The table lists 12 crystals that contain nickel with their Debye temperature, longitudinal speed of sound and shear modulus. All values were calculated with EAM in LAMMPS.

| crystal | structure | elastic Debye temperature (K) | longitudinal speed of sound (km/s) | shear modulus (GPa) |
|---|---|---|---|---|
| Co3Ni5 | P2/m | 441.0 | 5.6 | 77 |
| Al3Ni | Cu3Au type | 555.2 | 7.4 | 68 |
| FeCoNi2 | Pmmm | 408.1 | 5.4 | 64 |
| Co2Ni3Pd | P3m1 | 383.2 | 5.2 | 64 |
| Co2Ni2Pd | R-3m | 378.7 | 5.2 | 64 |
| CoNi2Pd | C2/m | 353.9 | 4.9 | 57 |
| Ta8NiPt3 | P422 | 234.6 | 3.9 | 55 |
| FeNi2Pd2Pt | C2 | 300.1 | 4.6 | 55 |
| CoNi2Pd2 | R3m | 327.9 | 4.8 | 53 |
| Ta8Ni3Pt | I4_122 | 242.0 | 3.9 | 52 |
| Fe3Co3Ni2 | P2/c | 365.6 | 5.1 | 51 |
| Al2Ni2Cu3Ag3 | Pm | 265.8 | 4.4 | 29 |

The shear modulus ranges from 29 GPa for Al2Ni2Cu3Ag3 to 77 GPa for Co3Ni5. The table shows a trend. When the longitudinal speed of sound is higher, the shear modulus is mostly higher too. Compare Fe3Co3Ni2 and Ta8NiPt3: longitudinal speed of sound 5.1 km/s and 3.9 km/s, shear modulus 51 GPa and 55 GPa. Here the crystal with the higher longitudinal speed of sound has the lower shear modulus, against the trend.